Each row of the table belongs to one of 12 gallium-doped crystals and shows its maximum gap near the Fermi level and distance to the site's neighbours, as VASP calculates them with r2SCAN.

```
crystal	crystal structure	defect	max. gap near the Fermi level (eV)	mean distance to neighbours (Å)
SiO2	P3_121	Ga-doped, cell of 27 atoms	5.9	1.81
SiGe5N8	Pm	Ga-doped, cell of 28 atoms	2.7	1.88
TiSi2GeO8	Pm	Ga-doped, cell of 48 atoms	1.9	1.94
SiGeSn2O8	Cmmm	Ga-doped, cell of 48 atoms	2.3	2.00
HfSiC2	R3m	Ga-doped, cell of 28 atoms	1.6	2.15
Si7Ge	Pm	Ga-doped, cell of 32 atoms	0.3	2.39
Si11Sn	P-4m2	Ga-doped, cell of 48 atoms	0.4	2.41
Si4Ge3Sn	Cm	Ga-doped, cell of 32 atoms	0.3	2.42
SiGe5	C2/m	Ga-doped, cell of 24 atoms	0.3	2.43
ZnCd2SeS2	Imm2	Ga-doped, cell of 30 atoms	1.4	2.45
Zn2CdSe3	P3m1	Ga-doped, cell of 24 atoms	0.9	2.56
ZnTe	P6_422	Ga-doped, cell of 24 atoms	0.4	2.81
```

Of all entries, Ga-doped ZnTe has the largest distance to the site's neighbours, at 2.81 Å, and Ga-doped SiO2 the smallest distance to the site's neighbours, at 1.81 Å. The maximum gap near the Fermi level and the distance to the site's neighbours tend to move in opposite directions: a larger maximum gap near the Fermi level usually comes with a smaller distance to the site's neighbours. Compare Ga-doped ZnCd2SeS2 with Ga-doped Si7Ge: the maximum gap near the Fermi level is 1.4 eV for Ga-doped ZnCd2SeS2 and 0.3 eV for Ga-doped Si7Ge, while the distance to the site's neighbours is 2.45 Å and 2.39 Å. So the crystal with the larger maximum gap near the Fermi level here has the larger distance to the site's neighbours. Ga-doped Zn2CdSe3 and Ga-doped Si4Ge3Sn also break the tendency: Ga-doped Zn2CdSe3 has the larger maximum gap near the Fermi level, 0.9 eV against 0.3 eV, but its distance to the site's neighbours of 2.56 Å is larger than the 2.42 Å of Ga-doped Si4Ge3Sn. The 3 crystals that contain oxygen have a mean distance to the site's neighbours of 1.92 Å, the others a mean of 2.39 Å.